# Crystals of two elements: formation energy and degree of spin polarisation near the Fermi level

Below are 11 crystals of two elements with their formation energy and degree of spin polarisation near the Fermi level. The values come from PBEsol calculations run in VASP 6.6.1.

```
crystal	formation energy (eV/atom)	degree of spin polarisation (%)
Co2Cu (I4/mcm)	0.421	70.5
Co5Ni (P2/m)	0.013	72.4
Co3Sn2 (R-3m)	-0.068	50.7
Ce3In (Cu3Au type)	-0.151	34.0
Mn2Ir7 (P-31m)	-0.083	4.8
Fe5Ni3 (C2)	0.021	29.8
Cr5Fe (Cmmm)	0.059	41.8
Co7Rh (Fmmm)	0.050	61.5
HfCr (WC type)	0.528	21.7
CuRu3 (Cu3Au type)	0.392	10.0
VO2 (fluorite)	-2.170	100.0
```

VO2 has the highest degree of spin polarisation near the Fermi level in the table, 100.0 %. The lowest degree of spin polarisation near the Fermi level belongs to Mn2Ir7, at 4.8 %. The formation energy and the degree of spin polarisation near the Fermi level show no clear relation in this table. Splitting the table helps here. The 4 crystals that contain cobalt have a mean degree of spin polarisation near the Fermi level of 63.8 %, the others one of 34.6 %.